We calculated the minimum direct gaps for 7 crystals of three elements, using DD-r2SCANH in VASP, and collected the results in the table that follows. Before any of this, the structures had been relaxed with a different method, r2SCAN+rVV10. The mean atomic mass column is different from the others, since it comes straight from the formula rather than from any calculation.

```
crystal           minimum direct gap (eV)  mean atomic mass (u)
GePb5O8 (P-1)                         3.8                 88.33
ZnSn3O4 (Amm2)                        3.1                 60.69
SiHCl2 (P2_1/c)                       7.7                 25.00
Ge3Te2Se (P3m1)                       0.8                 92.01
PbHCl2 (P2_1/c)                       2.6                 69.78
SnHCl2 (P2_1/c)                       5.7                 47.65
Pb3Te2Se (P-3m1)                      1.0                159.30
```

If you run down the column, SiHCl2 has the largest minimum direct gap at 7.7 eV, and Ge3Te2Se has the smallest at 0.8 eV. If you sort by minimum direct gap, the mean atomic masses tend to drop as you go, so a larger minimum direct gap mostly goes with a lower mean atomic mass. Compare GePb5O8 with ZnSn3O4. The minimum direct gap is larger for GePb5O8 (3.8 eV against 3.1 eV), but the mean atomic mass of GePb5O8 is higher (88.33 u against 60.69 u).